We start with 16 crystals of space group Immm. Their density and mean nearest-neighbour distance were calculated with MACE-MPA-0 in MACE 0.3.16, and the table shows the results. Unlike the other columns, the mean atomic mass needs no calculation of this kind, since it is fixed by the formula.

```
crystal	density (g/cm³)	mean atomic mass (u)	mean nearest-neighbour distance (Å)
HgPb2TeSe2	8.27	150	3.0336
InSbTe3	6.33	124	3.1092
Hf2MoN3	12.06	82	2.2280
MgCd2Se3	5.89	81	2.8088
Ta2Nb3N5	10.65	71	2.1894
Zn3Ga	6.76	66	2.6259
Hf3SiO8	8.35	58	1.9258
Ti2TaC3	8.23	52	2.1782
BaY2NiO5	5.94	50	2.2309
TiNbSi2	5.38	49	2.5907
Li2PtO2	7.32	48	2.0022
Cr2SnPbO8	6.54	46	1.9792
Zr2GeO6	6.02	39	2.1082
Sc3CoC4	4.53	30	1.8717
AlCoF5	3.58	26	1.8330
MnAlF5	3.27	25	1.8564
```

The mean nearest-neighbour distance ranges from 1.8330 Å for AlCoF5 up to 3.1092 Å for InSbTe3. As a rule, though not without exceptions, the crystals whose mean atomic mass is higher also have a larger mean nearest-neighbour distance. Not every pair follows this pattern. Compare Hf2MoN3 and Zn3Ga: Hf2MoN3 has the higher mean atomic mass, 82 u to 66 u, and still its mean nearest-neighbour distance, 2.2280 Å, is smaller than the 2.6259 Å of Zn3Ga. The mean atomic mass of Hf2MoN3, 82 u, is close to the 81 u of MgCd2Se3, but the two crystals are clearly apart in mean nearest-neighbour distance, with 2.2280 Å and 2.8088 Å.